# Longitudinal speed of sound and volume per atom for a set of crystals that contain zirconium

Using r2SCAN+rVV10 in VASP, I worked out the longitudinal speed of sound and volume per atom for 16 crystals that contain zirconium, and these calculated values make up the table below.

| crystal | structure | longitudinal speed of sound (km/s) | volume per atom (Å³) |
|---|---|---|---|
| ZrIn3 | Cu3Au type | 3.73 | 22.2 |
| ZrHg3 | Cu3Au type | 3.20 | 21.3 |
| ZrCd3 | Cu3Au type | 4.02 | 20.8 |
| Zr2Pd | I4/mmm | 5.03 | 19.8 |
| Ba2ZrPbO6 | I4/m | 5.72 | 15.1 |
| BaZrO3 | cubic perovskite | 7.06 | 14.9 |
| ZrHfO4 | I-4m2 | 6.21 | 14.0 |
| ZrGeN2 | R-3m | 7.01 | 12.9 |
| ZrNi3 | Cu3Au type | 5.67 | 12.7 |
| ZrGeO4 | I-4m2 | 7.38 | 12.4 |
| ZrN | rock salt | 8.13 | 12.0 |
| Zr3SnO8 | R-3 | 7.82 | 11.5 |
| ZrSnO4 | P2_1/c | 7.60 | 11.4 |
| ZrSiO4 | I-4m2 | 8.15 | 11.4 |
| ZrSn3O8 | R-3 | 7.45 | 11.2 |
| ZrO2 | fluorite | 8.19 | 10.9 |

Looking at the longitudinal speed of sound, the two ends of the range are ZrO2 at 8.19 km/s and ZrHg3 at 3.20 km/s. Broadly speaking, the longitudinal speed of sound falls as the volume per atom rises, though there are some exceptions. One exception concerns BaZrO3 and ZrNi3. The volume per atom is larger for BaZrO3 (14.9 Å³) than for ZrNi3 (12.7 Å³), while the longitudinal speed of sound of BaZrO3, at 7.06 km/s, is higher than that of ZrNi3, at 5.67 km/s. For the 9 crystals that contain oxygen, the average longitudinal speed of sound comes to 7.29 km/s, against 5.26 km/s for the remaining crystals.